### Debye temperature, bulk modulus and Poisson's ratio for a set of crystals of space group P3m1

Below, 10 crystals of space group P3m1 are listed together with their Debye temperature, bulk modulus and Poisson's ratio. All values were obtained from calculations with PBEsol in VASP 6.6.1.

```
crystal     elastic Debye temperature (K)  bulk modulus (GPa)  Poisson's ratio
CaMgTe2                             115.4               30.18            0.428
ZnCd2Se3                            203.5               55.39            0.352
LaYSe3                              178.1               56.23            0.382
Zn4Se3S                             286.0               67.74            0.312
Zn2BeCd3S6                          279.5               68.60            0.347
Al3CuPt                             425.2              135.10            0.266
AlBAsN                              698.3              152.84            0.227
MgSiN2                              775.7              158.59            0.279
TaVN                                504.7              266.45            0.279
TaNb2CN2                            668.4              327.57            0.237
```

In most cases, the Debye temperature is higher where the bulk modulus is higher. The tendency is not followed by TaVN and AlBAsN. Although the bulk modulus of TaVN is higher (266.45 GPa against 152.84 GPa), its Debye temperature is lower than that of AlBAsN (504.7 K against 698.3 K). A similar exception is presented by TaNb2CN2 in comparison with MgSiN2. Although a higher bulk modulus is computed for TaNb2CN2 (327.57 GPa, against 158.59 GPa for MgSiN2), a Debye temperature of 668.4 K is obtained, which is lower than the value of 775.7 K for MgSiN2. The mean bulk modulus is 226.36 GPa among the 4 crystals that contain nitrogen and 68.87 GPa among the others. Among the crystals listed, TaNb2CN2 has the highest bulk modulus, at 327.57 GPa, and CaMgTe2 the lowest, at 30.18 GPa.